# Table of films with (11-20) faces with density of states near the Fermi level, work function and mean nearest-neighbour distance

This table holds density of states near the Fermi level, work function and mean nearest-neighbour distance of 10 films with (11-20) faces. None of it is measured. I calculated everything with PBE in GPAW.

```
crystal	crystal structure	film	DOS within 0.2 eV of the Fermi level (states/eV per atom)	work function (eV)	mean nearest-neighbour distance (Å)
SnBi(11-20)	–	9 Å, Sn at the surface	0.6	4.172	3.0059
Ge3C(11-20)	R3m	5.5 Å	0.5	4.615	2.1129
Sc2Al5(11-20)	–	10 Å, Sc at the surface	0.9	3.394	2.7820
Zr2CN(11-20)	R-3m	6.6 Å	0.5	3.214	2.1572
Al4CuRu(11-20)	R-3m	8.2 Å	0.5	4.399	2.4798
BaPtSb(11-20)	P-6m2	6.9 Å	1.0	3.370	2.9050
MoSi3C4(11-20)	P3m1	7.8 Å	0.3	4.785	1.8617
TaNbC2(11-20)	P-6m2	7.6 Å	0.4	3.817	2.1435
LuYC(11-20)	–	7 Å, Lu at the surface	0.8	2.913	2.2707
AuPd(11-20)	–	7 Å, Pd at the surface	0.8	4.908	2.7819
```

The mean nearest-neighbour distance ranges from 1.8617 Å for MoSi3C4(11-20) to 3.0059 Å for SnBi(11-20). A larger mean nearest-neighbour distance tends to go with a higher density of states near the Fermi level, though not in every case. One exception: SnBi(11-20) has a larger mean nearest-neighbour distance than Sc2Al5(11-20), 3.0059 Å against 2.7820 Å, but its density of states near the Fermi level is lower, 0.6 states/eV per atom against 0.9 states/eV per atom.